## The minimum direct gap, density and mean nearest-neighbour distance of crystals that contain indium

Listed below are 10 crystals that contain indium together with their minimum direct gap, density and mean nearest-neighbour distance, as calculated with PBE+D4 using CP2K. The mean atomic mass in the table is not a calculated result but follows directly from the chemical formula.

```json
[
  {"crystal": "In2SiO5 (Pnma)", "minimum direct gap (eV)": 2.11, "density (g/cm³)": 5.1, "mean atomic mass (u)": 42.2, "mean nearest-neighbour distance (Å)": 1.8013},
  {"crystal": "GaInO3 (C2/m)", "minimum direct gap (eV)": 1.49, "density (g/cm³)": 6.1, "mean atomic mass (u)": 46.5, "mean nearest-neighbour distance (Å)": 1.9207},
  {"crystal": "Al2GaInN4 (Pm)", "minimum direct gap (eV)": 1.69, "density (g/cm³)": 5.1, "mean atomic mass (u)": 36.8, "mean nearest-neighbour distance (Å)": 1.9237},
  {"crystal": "Al2GaInN4 (Cm)", "minimum direct gap (eV)": 1.68, "density (g/cm³)": 5.1, "mean atomic mass (u)": 36.8, "mean nearest-neighbour distance (Å)": 1.9267},
  {"crystal": "AlGa6InN8 (P-42m)", "minimum direct gap (eV)": 1.49, "density (g/cm³)": 5.9, "mean atomic mass (u)": 42.0, "mean nearest-neighbour distance (Å)": 1.9513},
  {"crystal": "GaInP2 (P-4m2)", "minimum direct gap (eV)": 0.90, "density (g/cm³)": 4.5, "mean atomic mass (u)": 61.6, "mean nearest-neighbour distance (Å)": 2.4238},
  {"crystal": "AlGa2InAs4 (R3m)", "minimum direct gap (eV)": 0.17, "density (g/cm³)": 5.0, "mean atomic mass (u)": 72.6, "mean nearest-neighbour distance (Å)": 2.4800},
  {"crystal": "In5AsP4 (I-4m2)", "minimum direct gap (eV)": 0.33, "density (g/cm³)": 4.9, "mean atomic mass (u)": 77.3, "mean nearest-neighbour distance (Å)": 2.5719},
  {"crystal": "GaInTe2 (P-6m2)", "minimum direct gap (eV)": 0.19, "density (g/cm³)": 5.6, "mean atomic mass (u)": 109.9, "mean nearest-neighbour distance (Å)": 2.6960},
  {"crystal": "InTe (R3m)", "minimum direct gap (eV)": 0.25, "density (g/cm³)": 5.7, "mean atomic mass (u)": 121.2, "mean nearest-neighbour distance (Å)": 2.8267}
]
```

The table shows a tendency for the mean nearest-neighbour distance to be smaller in crystals whose minimum direct gap is larger. One counterexample is InTe, whose minimum direct gap of 0.25 eV is larger than that of AlGa2InAs4 (0.17 eV). Its mean nearest-neighbour distance of 2.8267 Å is nevertheless larger than the 2.4800 Å found for AlGa2InAs4. The 3 crystals that contain nitrogen have a mean minimum direct gap of 1.62 eV, while the others average 0.78 eV. With 2.11 eV, the minimum direct gap of In2SiO5 is the largest in the table. That of AlGa2InAs4, 0.17 eV, is the smallest.